**Calculated change in volume per atom and maximum gap near the Fermi level for point defects in crystals that contain tellurium**

For 10 point defects in crystals that contain tellurium, the change in volume per atom and maximum gap near the Fermi level were calculated with PBE in GPAW, and the results are collected below.

\begin{tabular}{lrrrr}
\hline
crystal & crystal structure & defect & change in volume (\%) & max. gap near the Fermi level (eV) \\
\hline
Ga2CdTe4 & I-4 & In-doped, cell of 35 atoms & 0.860 & 0.9 \\
Ge2SnTe2Se & P3m1 & As-doped, cell of 24 atoms & -2.519 & 0.4 \\
Cs2TeCl6 & Fm-3m & Ba-doped, cell of 36 atoms & -4.020 & 2.6 \\
ZnCdTe2 & P3m1 & 5.56\% As & -1.438 & 0.6 \\
K2Te & antifluorite & Sb-doped, cell of 24 atoms & 0.901 & 1.3 \\
Zn2TeS & R3m & P-doped, cell of 28 atoms & -0.476 & 0.6 \\
Mg3Cd3Te5Se & P3m1 & 16.7\% In & 1.557 & 0.5 \\
Ge2SnTe3 & Cm & Bi-doped, cell of 24 atoms & -0.271 & 0.4 \\
ZnGa2Te4 & I-4 & Pb-doped, cell of 35 atoms & 2.457 & 0.7 \\
Zn4Te2SeS & Amm2 & 12.5\% Cu & -1.675 & 0.5 \\
\hline
\end{tabular}

The maximum gap near the Fermi level does not follow the change in volume per atom in any clear way here. Of the crystals in the table, Pb-doped ZnGa2Te4 has the largest change in volume per atom, at 2.457 %, while Ba-doped Cs2TeCl6 has the smallest, at -4.020 %.